# Computed defect formation energy, maximum shift of a host atom and outward shift of the neighbours of selected tellurium vacancies in crystals that contain tellurium

The following defect formation energy, maximum shift of a host atom and outward shift of the neighbours of 8 tellurium vacancies in crystals that contain tellurium come from calculations I ran in Quantum ESPRESSO 7.5 with PBE+D3(BJ).

```
crystal      crystal structure                                                                                 defect  defect formation energy (eV)  max. shift of a host atom (Å)  mean outward shift of neighbours (Å)
Ga2In2TeSe3               P3m1                   Te vacancy, −3% biaxial strain in the (0001) plane, cell of 31 atoms                          0.45                            0.4                                 −0.35
Te                      P3_121                                                           Te vacancy, cell of 26 atoms                          1.05                            0.2                                 −0.22
Bi2Te3                    R-3m  Te vacancy (6-fold site), −2.25% biaxial strain in the (0001) plane, cell of 34 atoms                          1.52                            0.2                                 −0.16
GaIn3Te2Se2               P3m1                                             Te vacancy (site 1 of 2), cell of 31 atoms                          1.62                            0.4                                 −0.36
Bi5SbTe5Se                P3m1                                             Te vacancy (site 1 of 5), cell of 35 atoms                          1.72                            0.2                                 −0.12
BiSb3Te6                   R3m                                             Te vacancy (site 6 of 6), cell of 29 atoms                          1.87                            0.3                                 −0.15
BiSbTe3                   R-3m                                            Te vacancy (next to 6 Sb), cell of 29 atoms                          1.99                            0.1                                 −0.12
AlCuSb2Te5                P3m1                                             Te vacancy (site 1 of 5), cell of 35 atoms                          2.46                            0.2                                  0.13
```

Crystals with a larger outward shift of the neighbours mostly have a higher defect formation energy as well. The Te vacancy in Te and the Te vacancy in GaIn3Te2Se2 go against this: the Te vacancy in Te has the larger outward shift of the neighbours of the two (−0.22 Å against −0.36 Å), yet its defect formation energy is lower (1.05 eV against 1.62 eV). Mean outward shift of the neighbours: −0.07 Å for the 4 crystals that contain antimony, −0.27 Å for the rest. I find the largest value of outward shift of the neighbours for the Te vacancy in AlCuSb2Te5, 0.13 Å, and the smallest for the Te vacancy in GaIn3Te2Se2, −0.36 Å. Each defect is neutral, and its energy assumes that atoms are exchanged with the pure elements.